## Calculated c-axis Drude plasma energy and mean nearest-neighbour distance of crystals of space group R-3m

Each of the 6 crystals of space group R-3m in this table comes with its c-axis Drude plasma energy and mean nearest-neighbour distance, as calculated with PBEsol in VASP.

| crystal | c-axis Drude plasma energy (eV) | mean nearest-neighbour distance (Å) |
|---|---|---|
| AlCoCu2 | 5.48 | 2.53 |
| Sc2AsTe | 2.71 | 2.75 |
| V3Mo2 | 5.98 | 2.59 |
| HfNbC2 | 5.89 | 2.25 |
| TiW3 | 7.12 | 2.72 |
| Sc2GeSe | 2.60 | 2.70 |

In this set, the mean nearest-neighbour distance does not follow the c-axis Drude plasma energy in any obvious way. No crystal in the table exceeds the mean nearest-neighbour distance of Sc2AsTe, at 2.75 Å, and none falls below that of HfNbC2, at 2.25 Å.